The table below contains 6 point defects in crystals that contain oxygen, together with their maximum gap near the Fermi level and substitution energy as calculated in Quantum ESPRESSO 7.5 with rev-vdW-DF2.

| crystal | crystal structure | defect | max. gap near the Fermi level (eV) | substitution energy (eV) |
|---|---|---|---|---|
| CdH2O2 | P-3m1 | Sb-doped, cell of 45 atoms | 1.4 | 1.50 |
| Sn2PbO3 | P4/nmm | Bi-doped, cell of 24 atoms | 0.3 | 1.42 |
| LiHO | P4/nmm | Mg-doped, cell of 48 atoms | 3.6 | 1.22 |
| Li2CuAgH4O4 | P2 | Mg-doped, cell of 24 atoms | 0.3 | -0.25 |
| PbO | P4/nmm | Sn-doped, cell of 32 atoms | 1.2 | -0.47 |
| MoO3 | P2_1/m | W-doped, cell of 32 atoms | 1.7 | -0.52 |

The maximum gap near the Fermi level and the substitution energy show no clear relation in this table. The energies listed are those of neutral defects, with the pure elements as the reservoir for exchanged atoms.